We calculated the maximum zone-centre phonon frequency without LO shift and elastic constant C12 of 11 crystals of space group P4/mmm that contain nitrogen with MACE-MPA-0, running the calculations in MACE 0.3.16. The table gathers the results.

```
crystal    max. phonon at Γ, no LO shift (cm⁻¹)  C12 (GPa)
Ca3GaN3                                  765.80       39.4
YSc2GaN4                                 682.11       65.1
InAlN2                                   596.19       86.5
Li5HfAs2N                                569.15       25.1
YAlN2                                    567.90       68.7
YGaN2                                    517.86       66.6
HfCrN2                                   474.49      176.6
HfVN2                                    464.44      177.5
NbCrN2                                   444.85      263.3
YInN2                                    431.09       68.0
TaMoN2                                   325.07      453.7
```

For maximum zone-centre phonon frequency without LO shift, the table runs from 325.07 cm⁻¹ for TaMoN2 up to 765.80 cm⁻¹ for Ca3GaN3. There is a tendency here, though not a strict law. A higher elastic constant C12 generally goes with a lower maximum zone-centre phonon frequency without LO shift.

The trend breaks for InAlN2 and YGaN2: InAlN2 has a higher elastic constant C12 (86.5 GPa, against 66.6 GPa for YGaN2), but the maximum zone-centre phonon frequency without LO shift of InAlN2 is higher, at 596.19 cm⁻¹ against 517.86 cm⁻¹. In YAlN2 567.90 cm⁻¹, YGaN2 517.86 cm⁻¹, YInN2 431.09 cm⁻¹, a single element is replaced by the next one down its group each time, and the maximum zone-centre phonon frequency without LO shift goes down with each replacement. Averaged over the 3 crystals that contain gallium, the maximum zone-centre phonon frequency without LO shift is 655.26 cm⁻¹, compared with 484.15 cm⁻¹ for the remaining crystals.